Below you'll find density, volume per atom and minimum direct gap for 16 crystals of space group Imm2. These are calculated values. I used GPAW with r2SCAN. The mean atomic mass only depends on the formula. It isn't one of the calculated values.

```
crystal      density (g/cm³)  mean atomic mass (u)  volume per atom (Å³)  minimum direct gap (eV)
ScAlInN3                 5.8                 38.13                 10.85                    2.586
SiC                      2.9                 20.05                 11.33                    1.933
BaSrTi2O6                5.5                 41.67                 12.56                    2.386
YScInN3                  6.2                 48.45                 12.89                    1.987
NaLaZr2O6                5.4                 44.03                 13.47                    4.387
SrCaZr2O6                5.0                 40.61                 13.47                    4.349
BaSrZr2O6                5.8                 50.34                 14.39                    4.096
Ca3ZnO4                  3.4                 31.20                 15.20                    2.740
SiGe3                    4.6                 61.49                 22.13                    0.416
MgZn2Hg2S5               5.3                 71.65                 22.57                    1.479
Zn5Te4Se                 5.6                 91.63                 27.05                    1.637
In5As3P2                 5.2                 86.08                 27.23                    0.410
In5As4P                  5.4                 90.48                 27.79                    0.262
ZnCd2Te3                 5.7                112.17                 32.60                    1.306
CsRbPdBr5Cl              4.3                 84.42                 32.72                    0.828
CsRbSnI5Cl               4.3                111.89                 43.57                    0.635
```

If you sort by mean atomic mass, the volume per atom mostly rises along with it. A higher mean atomic mass tends to mean a larger volume per atom. It doesn't hold for every pair. YScInN3 has a mean atomic mass of 48.45 u and Ca3ZnO4 one of 31.20 u. Still, the volume per atom of YScInN3 (12.89 Å³) is smaller than that of Ca3ZnO4 (15.20 Å³). ScAlInN3 has the smallest volume per atom here, 10.85 Å³. At the other end is CsRbSnI5Cl, with 43.57 Å³.